I calculated the formation energies of 14 crystals of space group P2/m with PBE in CP2K. The results are in the table. The mean atomic mass column comes from the formula, not from the calculations. These results say nothing about whether every crystal here can be made, and some exist only on paper.

```
crystal        mean atomic mass (u)  formation energy (eV/atom)
Y2ScAlN4                         38                     -1.5228
ZrHfNb2N4                        64                     -1.4805
Zr4Si3Ge                         65                     -0.5952
Ti4Si3Ge                         44                     -0.4944
Pb2TeSe                         155                     -0.4779
Hf4Si3Ge                        109                     -0.4690
Ti3VAl6Ni2                       39                     -0.4285
CsK3Cd2Hg2Sb4                   114                     -0.3825
CsK3Hg4Sb4                      128                     -0.3723
Ta3Nb2Ru5                       123                     -0.3452
In2NiAu                         121                     -0.1615
W3Mo                            162                      0.0025
ZrNb3                            92                      0.0600
PtW3                            187                      0.0919
```

On the whole, the mean atomic mass is higher where the formation energy is higher. Not every pair follows the tendency. ZrNb3 has a higher formation energy than Pb2TeSe (0.0600 eV/atom against -0.4779 eV/atom), yet its mean atomic mass of 92 u is lower than the 155 u of Pb2TeSe. Down one group, with the rest of the formula fixed, the formation energy has no consistent direction: Ti4Si3Ge -0.4944 eV/atom, Zr4Si3Ge -0.5952 eV/atom, Hf4Si3Ge -0.4690 eV/atom. Of the crystals in the table, PtW3 has the highest formation energy, 0.0919 eV/atom, and Y2ScAlN4 the lowest formation energy, -1.5228 eV/atom.